### Shear modulus and longitudinal speed of sound computed for crystals of three elements

Calculations with PBEsol in the unnamed code give the shear modulus and longitudinal speed of sound of the 14 crystals of three elements shown in the table.

```
crystal            shear modulus (GPa)  longitudinal speed of sound (km/s)
Th2InH4 (I4/mcm)                  66.3                               4.366
Fe2CoPb (F-43m)                   47.9                               4.414
Ba2SrS3 (Immm)                    28.0                               4.500
Cu6PtRh (P-6m2)                   46.9                               4.712
NiCu2Pt (I4/mmm)                  61.6                               4.750
Al2CuAg (P-6m2)                   42.2                               5.191
SrCaO4 (C2/m)                     34.9                               5.654
TiTaMo4 (Cmmm)                   107.9                               5.922
Ti3AlRu2 (P4/mmm)                 80.0                               6.357
Ti4Al3Si5 (Cm)                   100.2                               8.176
Mg5Zn2O7 (C2/m)                  106.4                               8.181
TiNb2N3 (Cmcm)                   191.1                               8.751
ZrTiN2 (P4/mmm)                  171.1                               8.823
Si7SnC8 (Pm)                     163.6                              10.463
```

The highest shear modulus in the table belongs to TiNb2N3, with 191.1 GPa. The lowest belongs to Ba2SrS3, with 28.0 GPa. In general, the higher the shear modulus, the higher the longitudinal speed of sound, although the trend is not strict. Compare Th2InH4 and SrCaO4: the shear modulus is 66.3 GPa for Th2InH4 and 34.9 GPa for SrCaO4, so Th2InH4 has the higher shear modulus. Its longitudinal speed of sound, however, is lower: 4.366 km/s against 5.654 km/s.